Crystals of three elements: calculated longitudinal speed of sound, elastic constant C44 and elastic constant C12

The following table gives calculated values of longitudinal speed of sound, elastic constant C44 and elastic constant C12 for 10 crystals of three elements. The calculations were carried out in UPET 0.3.1 at the PET-OMat-S level.

```
crystal         structure  longitudinal speed of sound (km/s)  C44 (GPa)  C12 (GPa)
In3Sb2P             I-4m2                                 3.7      28.28      17.75
KCuH3    cubic perovskite                                 5.7      56.95      40.02
MgOsO3                R-3                                 5.7      92.58     156.97
MgHgS2              I-42d                                 4.0      25.98      45.61
SrHfSb2              R-3m                                 3.5      43.08      27.55
InFe3C              Pm-3m                                 5.5      82.10      53.03
CaCdO2              P-4m2                                 5.0      29.47      57.23
MnCo3Ni               R3m                                 5.5      86.65      78.24
NbFeP        half-Heusler                                 6.9      96.33     121.99
Na6MnO4            P6_3mc                                 5.3      21.51      40.73
```

Crystals with a higher longitudinal speed of sound tend to have a higher elastic constant C44 as well, although the trend is not strict. An exception to the trend appears when Na6MnO4 is compared with SrHfSb2. The longitudinal speed of sound of Na6MnO4, 5.3 km/s, is higher than that of SrHfSb2, 3.5 km/s, and still its elastic constant C44 is lower, 21.51 GPa against 43.08 GPa. The longitudinal speed of sound spans a range from 3.5 km/s for SrHfSb2 up to 6.9 km/s for NbFeP.